Results for films that contain sulfur: minimum direct gap, ionisation energy and electron affinity

This table covers 13 films that contain sulfur. Their minimum direct gap, ionisation energy and electron affinity come from HSE06@PBE calculations run in GPAW. The geometries used here were relaxed with PBEsol in an earlier step.

```
crystal,crystal structure,film,minimum direct gap (eV),ionisation energy (eV),electron affinity (eV)
CdSO4(100),Pmn2_1,6.5 Å,5.20,8.9,4.08
MgZn2S3(100),I-4m2,3.8 Å,4.11,7.1,3.00
NaYSO(11-20),P3m1,8.5 Å,4.09,5.7,1.78
ZnGa2S3O(101),–,"9 Å, O at the surface",3.75,7.6,3.80
KNa2SbS4(001),I-42m,11.7 Å,3.32,6.9,3.54
Mg3Te2S(11-20),P3m1,10.9 Å,3.08,6.2,3.07
Na3AsS4(001),I-43m,17.5 Å,2.69,6.7,3.98
CdS(11-20),wurtzite,10.3 Å,2.67,6.7,4.05
CdPbS2(11-20),R-3m,8.0 Å,2.38,5.3,3.30
LiNbS3(11-20),R-3,6.1 Å,2.15,7.0,4.91
GeSnSeS(11-20),R3m,4.0 Å,1.94,5.2,3.61
SnPbSeS(11-20),R3m,8.4 Å,1.53,4.7,3.34
Ga2SeS(100),Pmn2_1,5.6 Å,0.98,6.0,4.97
```

CdSO4(100) has the largest minimum direct gap, 5.20 eV, while Ga2SeS(100) has the smallest, 0.98 eV. Crystals with a larger minimum direct gap mostly have a higher ionisation energy as well. Compare NaYSO(11-20) with LiNbS3(11-20): the minimum direct gap is 4.09 eV against 2.15 eV, while the ionisation energy is 5.7 eV against 7.0 eV, so NaYSO(11-20) has the lower ionisation energy despite the larger minimum direct gap.